Calculated values of densities of states near the Fermi level for crystals of two elements

For 7 crystals of two elements, the densities of states near the Fermi level were calculated with vdW-DF using SIESTA, and the results are given in the table. The crystal structures had previously been relaxed with r2SCAN. Unlike the other quantities, the mean atomic mass was not calculated but derived from the formula.

| crystal | mean atomic mass (u) | DOS within 0.2 eV of the Fermi level (states/eV per atom) |
|---|---|---|
| AlAu2 (P6_3/mmc) | 140.3 | 0.240 |
| AlPt2 (P6_3/mmc) | 139.0 | 0.298 |
| Cu7Ag (P-6m2) | 69.1 | 0.289 |
| MoP2 (C2/m) | 52.6 | 0.250 |
| AlCo2 (P-3m1) | 48.3 | 1.066 |
| AlNi2 (P-3m1) | 48.1 | 0.562 |
| Si7C (R3m) | 26.1 | 0.036 |

Values of the density of states near the Fermi level range from 0.036 states/eV per atom for Si7C to 1.066 states/eV per atom for AlCo2. For the crystals considered here, density of states near the Fermi level and mean atomic mass vary largely independently of each other. The 4 crystals that contain aluminium have a mean density of states near the Fermi level of 0.541 states/eV per atom, compared with 0.192 states/eV per atom for the remaining crystals.